Table of formation energy and elastic constant C11 for crystals of space group P-3m1 that contain nickel

Listed are 9 crystals of space group P-3m1 that contain nickel with their formation energy and elastic constant C11, as calculated with PET-OMat-S in UPET 0.3.1.

| crystal | formation energy (eV/atom) | C11 (GPa) |
|---|---|---|
| Ni3PdSi2 | -0.5010 | 311 |
| Ni7RuSi4 | -0.4830 | 340 |
| Ni3RuSi2 | -0.4691 | 370 |
| CrNiP2 | -0.4563 | 198 |
| Mn3Ga2InNi6 | -0.2316 | 253 |
| NiPdBi2 | -0.1525 | 122 |
| CdNiSn2 | -0.1154 | 104 |
| Ni2Ge3 | -0.0828 | 127 |
| Cr5NiTe6 | -0.0662 | 87 |

In most cases the elastic constant C11 is lower where the formation energy is higher. Although the formation energy of Ni3RuSi2 is higher than that of Ni3PdSi2 (-0.4691 eV/atom against -0.5010 eV/atom), its elastic constant C11 is higher (370 GPa against 311 GPa). Averaged over the 3 crystals that contain silicon, the formation energy is -0.4844 eV/atom, compared with -0.1841 eV/atom for the rest.